## Table of effective electron mass and ionisation energy for sheets that contain tellurium

Below are the effective electron mass and ionisation energy of 13 sheets that contain tellurium. All values come from calculations with PBE+D3(BJ) in VASP.

```
crystal	form	electron mass (mₑ)	ionisation energy (eV)
In3TeSeS	single layer	0.2	5.8
Sb2TeSe2	single layer	0.1	5.4
Bi5SbTe9	single layer	0.1	5.3
BiSbTeSe2	3 layers	0.1	5.2
BiSbTe2S	single layer	0.1	5.1
InTe	2 layers	0.1	5.1
Bi2Sb2Te3Se3	2 layers	0.1	5.0
BiSbTe2Se	2 layers	0.1	4.9
CrSiTe3	2 layers	0.6	4.9
BiSbTe3	2 layers	0.1	4.8
Sb2Te2S	2 layers	0.1	4.8
GaTe	3 layers	0.3	4.8
Sb2Te3	2 layers	0.1	4.6
```

No crystal in the table has an ionisation energy above that of In3TeSeS, which is 5.8 eV, and none has one below that of Sb2Te3, which is 4.6 eV. Comparing the effective electron mass with the ionisation energy, no clear pattern appears in these data. Among the crystals, 5 contain selenium. Their mean ionisation energy is 5.3 eV, while the other crystals have a mean of 4.9 eV.